### The minimum optical phonon frequency and mean nearest-neighbour distance of selected crystals that contain cadmium, as calculated

For 8 crystals that contain cadmium, we report the minimum optical phonon frequency and mean nearest-neighbour distance as obtained from calculations with PBEsol, run in the unnamed plane-wave code.

```json
[
  {"crystal": "Zn2Cd3S5", "structure": "I4/mmm", "min. optical phonon at Γ (cm⁻¹)": -90, "mean nearest-neighbour distance (Å)": 2.580},
  {"crystal": "Cd2Hg2Te3Se", "structure": "P3m1", "min. optical phonon at Γ (cm⁻¹)": 20, "mean nearest-neighbour distance (Å)": 2.751},
  {"crystal": "MgCd5S6", "structure": "P3m1", "min. optical phonon at Γ (cm⁻¹)": 26, "mean nearest-neighbour distance (Å)": 2.502},
  {"crystal": "Cd2TeS", "structure": "P3m1", "min. optical phonon at Γ (cm⁻¹)": 32, "mean nearest-neighbour distance (Å)": 2.596},
  {"crystal": "CdCu2SiSe4", "structure": "Ama2", "min. optical phonon at Γ (cm⁻¹)": 41, "mean nearest-neighbour distance (Å)": 2.367},
  {"crystal": "MgCdPb2N4", "structure": "I-4", "min. optical phonon at Γ (cm⁻¹)": 93, "mean nearest-neighbour distance (Å)": 2.140},
  {"crystal": "CdRh2O4", "structure": "spinel", "min. optical phonon at Γ (cm⁻¹)": 118, "mean nearest-neighbour distance (Å)": 2.060},
  {"crystal": "Ga2CdO4", "structure": "spinel", "min. optical phonon at Γ (cm⁻¹)": 129, "mean nearest-neighbour distance (Å)": 2.030}
]
```

Across the table, crystals with a higher minimum optical phonon frequency tend to have a smaller mean nearest-neighbour distance, although the trend is not strict. One departure from this trend is Cd2Hg2Te3Se: its minimum optical phonon frequency of 20 cm⁻¹ is higher than that of Zn2Cd3S5 (-90 cm⁻¹), yet its mean nearest-neighbour distance, 2.751 Å, is larger than the 2.580 Å of Zn2Cd3S5. Of all entries, Cd2Hg2Te3Se has the largest mean nearest-neighbour distance, at 2.751 Å, while Ga2CdO4 has the smallest mean nearest-neighbour distance, at 2.030 Å.

Some frequencies in the phonon tables are listed as negative numbers. These represent imaginary frequencies, which indicate that the structure is not stable in this form.